Calculated quantities: gap between filled and empty levels and maximum atomic spin moment. Set: 10 germanium-doped crystals. Method: HSE06. Program: VASP. Structures used in these calculations had been relaxed with PBE.

\begin{tabular}{lrrrr}
\hline
crystal & crystal structure & defect & gap between filled and empty levels (eV) & max. spin moment of an atom (μB) \\
\hline
Si2N2O & Cmc2\_1 & Ge-doped, cell of 40 atoms & 2.077 & 0.380 \\
Al3GaO6 & R3 & Ge-doped, cell of 40 atoms & 1.172 & 0.363 \\
LiP5 & Pna2\_1 & Ge-doped, cell of 24 atoms & 0.919 & 0.308 \\
K2BiSbO6 & R3 & Ge-doped, cell of 40 atoms & 0.816 & 0.167 \\
Al2O3 & R3m & Ge-doped, cell of 35 atoms & 0.693 & 0.304 \\
Al4P3N & P-43m & Ge-doped, cell of 32 atoms & 0.572 & 0.282 \\
Li2NbMn3O8 & C2/m & Ge-doped, cell of 28 atoms & 0.210 & 4.452 \\
GaP & wurtzite & Ge-doped, cell of 36 atoms & 0.000 & 0.123 \\
Al5GaAs6 & Cm & Ge-doped, cell of 36 atoms & 0.000 & 0.132 \\
Al4Sb3P & P-43m & Ge-doped, cell of 32 atoms & 0.000 & 0.154 \\
\hline
\end{tabular}

Crystals with a larger gap between filled and empty levels mostly have a larger maximum atomic spin moment as well. Compare Ge-doped LiP5 (gap between filled and empty levels 0.919 eV, maximum atomic spin moment 0.308 μB) with Ge-doped Li2NbMn3O8 (gap between filled and empty levels 0.210 eV, maximum atomic spin moment 4.452 μB). Here the crystal with the larger gap between filled and empty levels has the smaller maximum atomic spin moment. Maximum atomic spin moment ranges from 0.123 μB for Ge-doped GaP to 4.452 μB for Ge-doped Li2NbMn3O8.